**Computed effective electron mass and effective hole mass for crystals of four elements**

The table lists the effective electron mass and effective hole mass of 17 crystals of four elements, calculated with r2SCAN+D3(BJ) in VASP 6.6.1. Lattice parameters and atomic positions were fixed at the values from an r2SCAN relaxation. The mean atomic mass was obtained from the formula of each crystal, not calculated.

```
crystal	electron mass (mₑ)	mean atomic mass (u)	hole mass (mₑ)
Cu2HgSiTe4 (Aem2)	0.06	108.27	0.15
LuAgSeS (I4_1md)	0.24	98.47	0.52
Cd4TeSe2S (Pmm2)	0.10	95.91	0.26
MgPbAsP (I2_12_12_1)	0.06	84.35	0.14
CsRbGe2Br6 (Pm)	0.63	84.31	2.98
Cd2Sn2AsP3 (C2)	0.05	78.76	0.12
Al4Ga2Sb5As (Cm)	0.20	77.59	0.17
Zn3HgSe2S2 (Pmm2)	0.12	77.35	0.29
AlGa5Sb2As4 (P1)	0.05	76.57	0.11
Hg2Ge2N3Cl3 (R3)	0.14	69.48	0.76
Al3Ga3Sb2As4 (Cm)	0.10	69.44	0.17
Al2Ga3InAs6 (Pm)	0.08	68.96	0.16
Zn2Cd2SeS3 (R3m)	0.15	66.34	0.44
Si3SnSe7S (P1)	1.28	65.65	1.20
MgSnAsP (I2_12_12_1)	0.13	62.23	0.27
MgSiAsP (I2_12_12_1)	0.34	39.57	0.32
MgAlInO4 (Imma)	0.32	32.87	1.42
```

Across the table, a larger effective electron mass and a larger effective hole mass generally occur together. Compared with Zn3HgSe2S2, Al4Ga2Sb5As has a larger effective electron mass (0.20 mₑ versus 0.12 mₑ) and yet a smaller effective hole mass (0.17 mₑ versus 0.29 mₑ).

The mean effective hole mass is 0.18 mₑ among the 8 crystals that contain arsenic and 0.89 mₑ among the rest. The effective hole mass is largest for CsRbGe2Br6, at 2.98 mₑ, and smallest for AlGa5Sb2As4, at 0.11 mₑ.